### Computed maximum shift of a host atom and density of states near the Fermi level of point defects in crystals that contain sodium

This entry collects maximum shift of a host atom and density of states near the Fermi level of 9 point defects in crystals that contain sodium, each obtained with r2SCAN in VASP 6.6.1.

```
crystal,crystal structure,defect,max. shift of a host atom (Å),DOS within 0.4 eV of the Fermi level (states/eV per atom)
Na2TaZnO4,P-6m2,"Na-on-Zn antisite, cell of 32 atoms",0.171,0.1
NaPt2,cubic Laves,"O interstitial, cell of 25 atoms",0.242,0.4
Ba3NaN,P6_3/mmc,"N vacancy, cell of 29 atoms",0.252,0.8
NaPt3B,P6/mmm,"Na vacancy (20-fold site), cell of 29 atoms",0.347,0.3
NaTi2O4,spinel,"N interstitial, cell of 29 atoms",1.131,0.3
Th3Na,Cu3Au type,"Th interstitial, cell of 33 atoms",3.763,1.3
NaAg2,cubic Laves,"Na vacancy, cell of 23 atoms",0.181,0.3
Na2CdPb,F-43m,"Cd-on-Pb antisite, cell of 32 atoms",0.104,0.2
Na2H,CdI2 type,"H interstitial, cell of 28 atoms",0.083,0.2
```

Where the density of states near the Fermi level is higher, the maximum shift of a host atom is mostly larger too. The O interstitial in NaPt2 and the Na vacancy in NaPt3B go against this tendency: the O interstitial in NaPt2 has the higher density of states near the Fermi level (0.4 states/eV per atom against 0.3 states/eV per atom), yet its maximum shift of a host atom is smaller (0.242 Å against 0.347 Å). The Th interstitial in Th3Na has the highest density of states near the Fermi level in the table (1.3 states/eV per atom), and the Na-on-Zn antisite in Na2TaZnO4 has the lowest density of states near the Fermi level (0.1 states/eV per atom).